Results table: density of states near the Fermi level and maximum atomic spin moment of crystals of space group R-3m

Calculated with rSCAN in VASP, the density of states near the Fermi level and maximum atomic spin moment of 8 crystals of space group R-3m are collected in the table below. Before these calculations, all structures were relaxed using PBEsol. The column for mean atomic mass follows from each formula and is not an output of the calculations.

```
crystal	mean atomic mass (u)	DOS within 0.2 eV of the Fermi level (states/eV per atom)	max. spin moment of an atom (μB)
GdGa	113.5	0.65	6.9
TaCrC2	64.2	0.35	2.3
CoRh	80.9	1.05	2.1
CoCu5	62.8	0.34	1.9
CoCu2Ag	73.5	0.50	1.9
Co3Ru	69.5	0.96	1.9
Co3Ge2Te2	82.5	0.57	1.4
NiCu2Ag	73.4	0.48	0.3
```

At the top of the maximum atomic spin moment range sits GdGa with 6.9 μB. At the bottom is NiCu2Ag with 0.3 μB. Maximum atomic spin moment and density of states near the Fermi level do not appear to be related in any clear way here.